**Computed volume per atom, band gap and maximum zone-centre phonon frequency without LO shift of selected crystals that contain oxygen**

Using VASP with r2SCAN, the volume per atom, band gap and maximum zone-centre phonon frequency without LO shift of 8 crystals that contain oxygen were calculated, and they are listed in the following table.

```
crystal,volume per atom (Å³),band gap (eV),"max. phonon at Γ, no LO shift (cm⁻¹)"
Sr2TiNbO6 (P4/mmm),12.612,0.00,738
ReO3 (ReO3 type),13.350,0.00,693
Bi4TeSO4 (Cmmm),19.185,0.60,470
CrAuO2 (R-3m),12.061,1.20,652
SrHgO2 (R-3m),20.407,2.69,655
Sc2Si2O7 (Fd-3m),9.142,4.32,877
ScAlO3 (R3c),9.772,5.23,724
Mg2ZrO4 (spinel),11.453,5.31,774
```

As a tendency, the maximum zone-centre phonon frequency without LO shift decreases as the volume per atom increases, so crystals with a larger volume per atom mostly show a lower maximum zone-centre phonon frequency without LO shift. Compared with CrAuO2, ReO3 has a larger volume per atom (13.350 Å³ against 12.061 Å³) but a higher maximum zone-centre phonon frequency without LO shift (693 cm⁻¹ against 652 cm⁻¹), which runs against the trend. The highest maximum zone-centre phonon frequency without LO shift belongs to Sc2Si2O7, at 877 cm⁻¹, while Bi4TeSO4 has the lowest, at 470 cm⁻¹.